Data set: crystals that contain indium and their volume per atom and effective electron mass

This exercise uses calculated data for 7 crystals that contain indium. The table gives volume per atom and effective electron mass, obtained with PBEsol in SIESTA. The calculations do not produce the mean atomic mass. That value is fixed by the composition of each crystal.

```
crystal      structure  mean atomic mass (u)  volume per atom (Å³)  electron mass (mₑ)
In2CdSe4           I-4                    94                27.935               0.092
In2CdS4            I-4                    67                24.824               0.177
In4SiO8           C2/m                    47                12.923               0.206
MgIn2O4         spinel                    45                13.111               0.234
YAl2Ga4InN8         Cm                    41                12.461               0.178
AlInF6             R-3                    32                12.067               0.583
AlInB2O6           R-3                    26                 9.200               0.632
```

Next we compare the volume per atom with the mean atomic mass. Crystals with a larger volume per atom mostly have a higher mean atomic mass as well. MgIn2O4 and In4SiO8 run against this tendency. Although MgIn2O4 has the larger volume per atom (13.111 Å³, compared with 12.923 Å³ for In4SiO8), its mean atomic mass of 45 u is lower than the 47 u of In4SiO8. The volume per atom ranges from 9.200 Å³ for AlInB2O6 to 27.935 Å³ for In2CdSe4. So In2CdSe4 has the largest value, and AlInB2O6 has the smallest. The mean volume per atom depends on the group. It is 11.243 Å³ for the 3 crystals that contain aluminium. It is 19.698 Å³ for those that do not.